The table lists volume per atom and minimum direct gap for 20 crystals that contain tin, all calculated at the PBE level with VASP.

\begin{tabular}{lrrr}
\hline
crystal & structure & volume per atom (Å³) & minimum direct gap (eV) \\
\hline
La2BeSnO6 & R-3 & 12.066 & 3.83 \\
Ge3SnSe3S & R3m & 24.038 & 0.41 \\
Mg4Si2GeSnN8 & P1 & 11.929 & 2.78 \\
HfSnO4 & I4\_1/a & 11.590 & 2.93 \\
Cs4HfSnI12 & R-3m & 48.290 & 0.63 \\
LiGaSn2O6 & R3 & 11.407 & 2.02 \\
Ce3SnO8 & P4/mmm & 13.121 & 1.35 \\
HfSn3O8 & R-3m & 15.563 & 1.97 \\
BaLi2SnSe4 & I-42m & 27.873 & 1.61 \\
HfSnPb2S6 & Pmm2 & 27.476 & 1.00 \\
Si9Sn & I-4m2 & 21.756 & 0.30 \\
Hf3SnO8 & Amm2 & 11.440 & 2.90 \\
SrSnSe2 & R-3m & 30.011 & 1.08 \\
Ba2ZrSnO6 & Fm-3m & 14.909 & 3.75 \\
Si3SnO8 & C2/m & 9.069 & 3.05 \\
BaCu2SnSe4 & Ama2 & 27.542 & 0.43 \\
SnPbAs2 & R3m & 35.912 & 0.30 \\
Ba3Ti2SnO9 & P4/mmm & 13.647 & 1.95 \\
Si4Ge5Sn & Cm & 23.294 & 0.52 \\
MoSnH2O6 & R-3 & 9.112 & 1.92 \\
\hline
\end{tabular}

In general, the minimum direct gap falls as the volume per atom rises, with a few departures. Not every pair fits. Ba2ZrSnO6 has 14.909 Å³ for the volume per atom and MoSnH2O6 has 9.112 Å³, but the minimum direct gap of Ba2ZrSnO6 (3.75 eV) is larger than that of MoSnH2O6 (1.92 eV). Compare SrSnSe2 with Si9Sn as well. The volume per atom of SrSnSe2 is larger (30.011 Å³ vs 21.756 Å³), while the minimum direct gap of SrSnSe2 is larger (1.08 eV vs 0.30 eV). Averaged over the 10 crystals that contain oxygen, the volume per atom is 12.192 Å³, against 27.812 Å³ for the rest.